This table covers 7 point defects in crystals that contain arsenic. Its columns hold the change in volume per atom and distance to the site's neighbours, which we obtain from PBE+D4 calculations in CP2K.

| crystal | crystal structure | defect | change in volume (%) | mean distance to neighbours (Å) |
|---|---|---|---|---|
| Al2In3As5 | Cm | Te-doped, cell of 30 atoms | 2.61 | 2.8403 |
| Al4Ga2Sb3As3 | Cm | 11.1% Se | −0.60 | 2.5697 |
| Ga2In2SbAs3 | Pm | Zn-doped, cell of 32 atoms | −1.87 | 2.5157 |
| Al4BSbAs4 | Cm | 12.5% Zn | −0.72 | 2.4411 |
| Mg2AsH | P4/mmm | Te-doped, cell of 32 atoms | 2.94 | 2.9493 |
| Ga2InAsP2 | P3m1 | S-doped, cell of 24 atoms | 1.31 | 2.5021 |
| InAs | I-4m2 | 25% S, −1% biaxial strain in the (001) plane | 1.19 | 2.6561 |

The change in volume per atom and the distance to the site's neighbours mostly go up together in this table. Compare S-doped Ga2InAsP2 and Al4Ga2Sb3As3 with 11.1% Se. The change in volume per atom of S-doped Ga2InAsP2 is larger, 1.31 % against −0.60 %, but its distance to the site's neighbours is smaller: 2.5021 Å against 2.5697 Å.

On average, the distance to the site's neighbours is 2.5088 Å for the 3 crystals that contain antimony and 2.7370 Å for the others. Te-doped Mg2AsH has the largest distance to the site's neighbours in the table, 2.9493 Å, and Al4BSbAs4 with 12.5% Zn has the smallest distance to the site's neighbours, 2.4411 Å.